The electron–phonon coupling constant, elastic constant C44 and lattice parameter a of crystals of space group Im-3m from calculation

Calculations with PBEsol in the unnamed code gave the electron–phonon coupling constant, elastic constant C44 and lattice parameter a for 10 crystals of space group Im-3m, which are tabulated below.

\begin{tabular}{lrrr}
\hline
crystal & electron–phonon coupling λ & C44 (GPa) & a (Å) \\
\hline
Ti3W5 & 0.81 & 63 & 6.2821 \\
V7Rh & 0.72 & 28 & 5.9094 \\
V3Mo5 & 0.26 & 72 & 6.1234 \\
V3W5 & 0.21 & 94 & 6.1577 \\
Nb3W5 & 0.21 & 100 & 6.3852 \\
V7Pt & 0.29 & 55 & 5.9364 \\
Ta3Mo5 & 0.24 & 81 & 6.3574 \\
Ti3Mo5 & 0.95 & 15 & 6.2462 \\
V7Cu & 0.77 & 48 & 5.8778 \\
Ta3W5 & 0.19 & 101 & 6.3850 \\
\hline
\end{tabular}

- In general, a larger electron–phonon coupling constant went together with a lower elastic constant C44, although not in every case.
- The comparison of Ti3W5 with V7Rh ran counter to this: an electron–phonon coupling constant of 0.81 against 0.72 came with an elastic constant C44 of 63 GPa against 28 GPa, so the elastic constant C44 of Ti3W5 was higher.
- The highest elastic constant C44 in the table was found for Ta3W5, at 101 GPa, and the lowest for Ti3Mo5, at 15 GPa.
- Replacing one element by the next heavier member of its group increased the elastic constant C44 at each step: V3W5 94 GPa, Nb3W5 100 GPa, Ta3W5 101 GPa.
- For the 4 crystals that contain tungsten, the mean elastic constant C44 came to 90 GPa. For the remaining crystals it came to 50 GPa.